Calculated values of mean nearest-neighbour distance and surface energy for films with (110) faces

All values in the table below are results of calculations with EAM in LAMMPS. They give the mean nearest-neighbour distance and surface energy of 16 films with (110) faces.

```json
[
  {"crystal": "NiPt(110)", "crystal structure": "P4/mmm", "film": "17.1 Å", "mean nearest-neighbour distance (Å)": 2.58, "surface energy (J/m²)": 2.484},
  {"crystal": "FePt2Mo(110)", "crystal structure": "P4/mmm", "film": "5.7 Å", "mean nearest-neighbour distance (Å)": 2.64, "surface energy (J/m²)": 2.390},
  {"crystal": "ZrNi(110)", "crystal structure": "Cmcm", "film": "12.5 Å", "mean nearest-neighbour distance (Å)": 2.59, "surface energy (J/m²)": 2.369},
  {"crystal": "WMo2(110)", "crystal structure": "I4/mmm", "film": "8.9 Å", "mean nearest-neighbour distance (Å)": 2.70, "surface energy (J/m²)": 2.324},
  {"crystal": "FeCo2Pt(110)", "crystal structure": "Pmmm", "film": "6.3 Å", "mean nearest-neighbour distance (Å)": 2.50, "surface energy (J/m²)": 2.246},
  {"crystal": "NiCu5(110)", "crystal structure": "P4/mmm", "film": "7.1 Å", "mean nearest-neighbour distance (Å)": 2.53, "surface energy (J/m²)": 2.199},
  {"crystal": "PdPt(110)", "crystal structure": "P4/mmm", "film": "13.6 Å", "mean nearest-neighbour distance (Å)": 2.70, "surface energy (J/m²)": 2.014},
  {"crystal": "FeCo2Ni3(110)", "crystal structure": "P4mm", "film": "3.5 Å", "mean nearest-neighbour distance (Å)": 2.49, "surface energy (J/m²)": 1.930},
  {"crystal": "AlNi(110)", "crystal structure": "CsCl type", "film": "18.2 Å", "mean nearest-neighbour distance (Å)": 2.44, "surface energy (J/m²)": 1.890},
  {"crystal": "FeCoPd(110)", "crystal structure": "I4mm", "film": "7.8 Å", "mean nearest-neighbour distance (Å)": 2.49, "surface energy (J/m²)": 1.795},
  {"crystal": "NiPd(110)", "crystal structure": "P4/mmm", "film": "5.8 Å", "mean nearest-neighbour distance (Å)": 2.58, "surface energy (J/m²)": 1.639},
  {"crystal": "CoNi2Cu3(110)", "crystal structure": "Pmmm", "film": "6.2 Å", "mean nearest-neighbour distance (Å)": 2.49, "surface energy (J/m²)": 1.635},
  {"crystal": "TiTa(110)", "crystal structure": "CsCl type", "film": "4.6 Å", "mean nearest-neighbour distance (Å)": 2.82, "surface energy (J/m²)": 1.598},
  {"crystal": "CoAg(110)", "crystal structure": "P4/nmm", "film": "3.9 Å", "mean nearest-neighbour distance (Å)": 2.50, "surface energy (J/m²)": 1.366},
  {"crystal": "NiAu2Pd(110)", "crystal structure": "P4/mmm", "film": "6.2 Å", "mean nearest-neighbour distance (Å)": 2.63, "surface energy (J/m²)": 1.309},
  {"crystal": "Al4CuPt(110)", "crystal structure": "Cmme", "film": "6.7 Å", "mean nearest-neighbour distance (Å)": 2.59, "surface energy (J/m²)": 1.299}
]
```

For the crystals in the table, the surface energy does not follow the mean nearest-neighbour distance in any evident way.